**Reading a table of density, volume per atom and minimum direct gap for crystals of space group P3m1**

Each row of the table is one of 6 crystals of space group P3m1, and the columns give the density, volume per atom and minimum direct gap. These values were obtained by calculation with HSE06 in VASP.

```
crystal      density (g/cm³)  volume per atom (Å³)  minimum direct gap (eV)
Al2Ga4Sb3P3             4.46                24.543                     0.22
MgS                     2.07                22.614                     4.54
Al5InSb6                4.48                30.251                     1.20
Zn3Se2S                 4.84                22.077                     2.46
Al5InN6                 4.14                11.163                     2.71
ScAl3N4                 3.33                11.335                     4.34
```

For density, the table runs from 2.07 g/cm³ for MgS up to 4.84 g/cm³ for Zn3Se2S. A crystal with a larger minimum direct gap will, more often than not, have a lower density. Zn3Se2S and Al2Ga4Sb3P3 run against this tendency. Zn3Se2S has the larger minimum direct gap of the two (2.46 eV and 0.22 eV), while its density is higher (4.84 g/cm³ and 4.46 g/cm³).